### Bulk modulus, maximum zone-centre phonon frequency without LO shift, elastic constant C13 and elastic constant C33 for a set of crystals of three elements

For 9 crystals of three elements, the table gives the bulk modulus, maximum zone-centre phonon frequency without LO shift, elastic constant C13 and elastic constant C33. These are calculated values, obtained with GFN1-xTB in tblite.

```
crystal   structure  bulk modulus (GPa)  max. phonon at Γ, no LO shift (cm⁻¹)  C13 (GPa)  C33 (GPa)
B4AsP3        I-42m              158.71                                 763.3         90      296.4
In4As3P       I-42m               56.10                                 323.8         49       69.8
Al2GaAs3       P3m1               63.49                                 348.5         38      113.5
GaInP2        P-4m2               72.08                                 334.1         57      102.7
AlGa2P3       I-4m2               69.30                                 385.1         52      103.7
HfTi3S8       P-4m2               89.87                                 358.6         53      151.1
Ge4Sn5C         R3m               67.71                                 511.5         54      127.1
Ga3In2P5        R3m               71.27                                 372.1         42      139.4
In5As3P2        R3m               58.65                                 342.3         42       91.4
```

At 90 GPa, B4AsP3 tops the table in elastic constant C13, while Al2GaAs3 sits at the bottom with 38 GPa. There is a general tendency for a higher bulk modulus to go with a higher elastic constant C13. Do not expect it to hold for every pair. Compare Al2GaAs3 with In4As3P. The bulk modulus is 63.49 GPa for Al2GaAs3 and 56.10 GPa for In4As3P, so Al2GaAs3 has the higher bulk modulus. Even so, its elastic constant C13 is lower: 38 GPa against 49 GPa.